Electron affinity, ionisation energy and minimum direct gap of films that contain oxygen, calculated

This memo covers 14 films that contain oxygen. For each, electron affinity, ionisation energy and minimum direct gap were calculated with LDA, using GPAW. Before these calculations, the structures were relaxed with HSE06.

```
crystal          crystal structure    film  electron affinity (eV)  ionisation energy (eV)  minimum direct gap (eV)
CaAl2O4(010)                P2_1/m   9.4 Å                     1.7                   5.702                     4.04
GaSiO3(10-11)                P-31m  10.1 Å                     4.1                   7.181                     3.16
BiVO4(100)                I4_1/amd   3.7 Å                     4.4                   7.485                     3.13
Li2O(311)             antifluorite  18.0 Å                     1.7                   4.556                     3.08
TiO2(101)                 I4_1/amd  14.0 Å                     5.3                   7.732                     2.83
TeO2(100)               P2_12_12_1  10.7 Å                     4.2                   6.925                     2.78
NbGaO4(001)                   P2/c  12.4 Å                     4.5                   7.156                     2.66
Sr2SnO4(110)                  Cmce  13.0 Å                     3.2                   5.571                     2.44
ZnMoO4(001)                   P2/c   7.3 Å                     5.6                   7.778                     2.39
SrGeTeO6(11-20)               P312   7.6 Å                     5.3                   6.974                     1.68
AlWO4(110)                    C2/m  14.5 Å                     5.0                   5.696                     0.72
SnO2(101)                   rutile  10.7 Å                     6.8                   7.327                     0.56
Bi2SO2(001)                   Pnnm   9.5 Å                     4.4                   4.732                     0.32
Ba3ZnN2O(110)               P4/mmm  14.4 Å                     2.5                   2.704                     0.23
```

- The ionisation energy ranges from 2.704 eV for Ba3ZnN2O(110) to 7.778 eV for ZnMoO4(001).
- Crystals with a larger electron affinity mostly have a higher ionisation energy as well.
- An exception: AlWO4(110) has a larger electron affinity than GaSiO3(10-11) (5.0 eV, 4.1 eV), but a lower ionisation energy (5.696 eV, 7.181 eV).
- SrGeTeO6(11-20) and BiVO4(100) are another exception. SrGeTeO6(11-20) has the larger electron affinity (5.3 eV against 4.4 eV), but its ionisation energy is lower (6.974 eV against 7.485 eV).